For 18 crystals of space group P3m1, the table gives the minimum optical phonon frequency, elastic constant C12, elastic constant C33 and maximum zone-centre phonon frequency without LO shift as obtained from SevenNet-0 calculations carried out with SevenNet.

| crystal | min. optical phonon at Γ (cm⁻¹) | C12 (GPa) | C33 (GPa) | max. phonon at Γ, no LO shift (cm⁻¹) |
|---|---|---|---|---|
| AlBSbN | 116 | 48.69 | 146 | 1155.39 |
| AlWN2 | 103 | 134.18 | 439 | 730.80 |
| ZrVCN | 98 | 188.04 | 599 | 590.83 |
| NiCuSn | 82 | 105.36 | 198 | 225.65 |
| TaFe8W3 | 79 | 183.30 | 376 | 389.65 |
| Si7SnC8 | 71 | 121.21 | 400 | 859.88 |
| NbSi7C8 | 68 | 138.04 | 406 | 841.87 |
| CrMoN2 | 50 | 236.93 | 685 | 632.56 |
| Ti3Ta3Si2C4 | 49 | 142.39 | 288 | 643.12 |
| AlGa5As5P | 36 | 45.64 | 117 | 333.43 |
| MgHgTeSe | 34 | 32.28 | 65 | 261.67 |
| Cd2AsI | 29 | 26.82 | 18 | 195.88 |
| Cu2ICl | 28 | 40.46 | 80 | 226.10 |
| Al2Cu2Au3Sn2 | 22 | 81.67 | 76 | 252.60 |
| Co3Pt4Sn4 | 20 | 144.75 | 208 | 192.59 |
| AlTlAsP | 20 | 43.74 | 94 | 402.13 |
| Al2Cu2Au3Pd2 | 18 | 150.90 | 170 | 250.50 |
| Zn5PbTe6 | 14 | 29.27 | 65 | 164.89 |

The highest minimum optical phonon frequency in the table belongs to AlBSbN (116 cm⁻¹), the lowest to Zn5PbTe6 (14 cm⁻¹). The maximum zone-centre phonon frequency without LO shift and the minimum optical phonon frequency go roughly hand in hand: a higher maximum zone-centre phonon frequency without LO shift usually comes with a higher minimum optical phonon frequency. AlTlAsP and NiCuSn go against this trend. AlTlAsP has the higher maximum zone-centre phonon frequency without LO shift of the two (402.13 cm⁻¹ against 225.65 cm⁻¹), yet its minimum optical phonon frequency, 20 cm⁻¹, is lower than that of NiCuSn, 82 cm⁻¹. One more exception involves NbSi7C8 and ZrVCN. If we compare the two, the maximum zone-centre phonon frequency without LO shift of NbSi7C8 is higher, 841.87 cm⁻¹ against 590.83 cm⁻¹. Its minimum optical phonon frequency, however, is lower: 68 cm⁻¹ for NbSi7C8 and 98 cm⁻¹ for ZrVCN. Calculations of this kind cannot tell us whether all of these crystals can actually be made, and some of them exist only on paper.